# Computed density and mean nearest-neighbour distance across crystals that contain lithium

This table summarizes density and mean nearest-neighbour distance of 10 crystals that contain lithium, as computed at the SevenNet-0 level with SevenNet.

| crystal | structure | density (g/cm³) | mean nearest-neighbour distance (Å) |
|---|---|---|---|
| LiY2Pt | Heusler | 7.2 | 3.06 |
| LiLu2Pt | Heusler | 11.2 | 2.98 |
| LiMgSn | half-Heusler | 3.7 | 2.78 |
| LiBr | rock salt | 3.4 | 2.77 |
| LiFe6P4 | P-6m2 | 6.3 | 2.27 |
| Na5Li3HfO6 | R3 | 3.7 | 2.10 |
| Li2Ga2S3O | Pc | 3.1 | 2.08 |
| NaLiMgGeO4 | C2/m | 3.9 | 2.01 |
| NaLi7O4 | Cm | 2.0 | 1.99 |
| LiHS | Pcca | 1.4 | 1.73 |

In general, density and mean nearest-neighbour distance rise together in this set. Compared with LiBr, NaLiMgGeO4 has a higher density (3.9 g/cm³ versus 3.4 g/cm³) and yet a smaller mean nearest-neighbour distance (2.01 Å versus 2.77 Å). Across the set, mean nearest-neighbour distance spans 1.73 Å (LiHS) to 3.06 Å (LiY2Pt).